This report covers 8 crystals of two elements. Their refractive index, mean nearest-neighbour distance, static permittivity and maximum zone-centre phonon frequency without LO shift were obtained from r2SCAN+D3(BJ) calculations carried out in the unnamed plane-wave code and are given in the following table.

```
crystal  structure  long-wavelength refractive index  mean nearest-neighbour distance (Å)  static relative permittivity  max. phonon at Γ, no LO shift (cm⁻¹)
SiO2        C222_1                               1.5                               1.6063                           3.9                                  1262
GeO2        P3_121                               1.7                               1.7411                           6.0                                   943
Ge3N4       P6_3/m                               2.2                               1.8297                           9.3                                   925
GeC           P3m1                               2.7                               1.9701                          10.5                                   799
GeSe2        I-42d                               2.6                               2.3661                           9.7                                   297
MgS         P6_3mc                               1.9                               2.4382                           6.2                                   426
CdCl2    CdI2 type                               1.8                               2.6392                           6.4                                   231
Cs2O          R-3m                               2.0                               2.8375                          11.0                                   282
```

In general, the higher the maximum zone-centre phonon frequency without LO shift, the smaller the mean nearest-neighbour distance, with some exceptions. The comparison of MgS with GeSe2 runs against this tendency. Although the maximum zone-centre phonon frequency without LO shift of MgS is higher, at 426 cm⁻¹ compared with 297 cm⁻¹, its mean nearest-neighbour distance of 2.4382 Å is larger than the 2.3661 Å of GeSe2.